# A survey of crystals that contain tin: computed formation energy, mean nearest-neighbour distance and density of states near the Fermi level

Gathered in the table are 10 crystals that contain tin, together with their formation energy, mean nearest-neighbour distance and density of states near the Fermi level as calculated with GPAW using PBE. The mean atomic mass requires no calculation, since it is fixed by the formula of each crystal.

| crystal | mean atomic mass (u) | formation energy (eV/atom) | mean nearest-neighbour distance (Å) | DOS within 0.2 eV of the Fermi level (states/eV per atom) |
|---|---|---|---|---|
| Sn5Bi3 (R3m) | 152.56 | 0.073 | 3.1553 | 0.507 |
| In2Au3Pd3Sn (P3m1) | 139.84 | -0.209 | 2.7580 | 0.312 |
| Sn5Sb (Cm) | 119.22 | 0.042 | 3.0690 | 0.512 |
| InSn (NiAs type) | 116.76 | 0.097 | 3.1158 | 0.522 |
| CuAuPd3Sn (P3m1) | 116.41 | -0.297 | 2.6998 | 0.406 |
| Ta3Ge3SnC (Cm) | 111.43 | 0.037 | 2.3156 | 0.384 |
| AlSn2 (I4/mmm) | 88.13 | 0.137 | 3.0570 | 0.568 |
| Ni3Cu3Sn2 (Pm) | 75.52 | -0.084 | 2.6022 | 0.516 |
| Y2CuSnS6 (P-6m2) | 55.24 | -1.045 | 2.4842 | 0.372 |
| Ti4Cr2AlSn (R-3m) | 55.14 | -0.153 | 2.6704 | 0.527 |

The largest mean nearest-neighbour distance in the set belongs to Sn5Bi3 (3.1553 Å), and the smallest to Ta3Ge3SnC (2.3156 Å). In most of these crystals a larger mean nearest-neighbour distance is matched by a higher mean atomic mass, although this holds as a tendency rather than a rule. One departure from the trend concerns Ti4Cr2AlSn and Ta3Ge3SnC. Although the mean nearest-neighbour distance of Ti4Cr2AlSn is larger, at 2.6704 Å compared with 2.3156 Å, its mean atomic mass is lower, 55.14 u against 111.43 u. The comparison of CuAuPd3Sn and Ti4Cr2AlSn is instructive: their mean nearest-neighbour distances, 2.6998 Å and 2.6704 Å, nearly coincide, yet their mean atomic masses of 116.41 u and 55.14 u are clearly apart.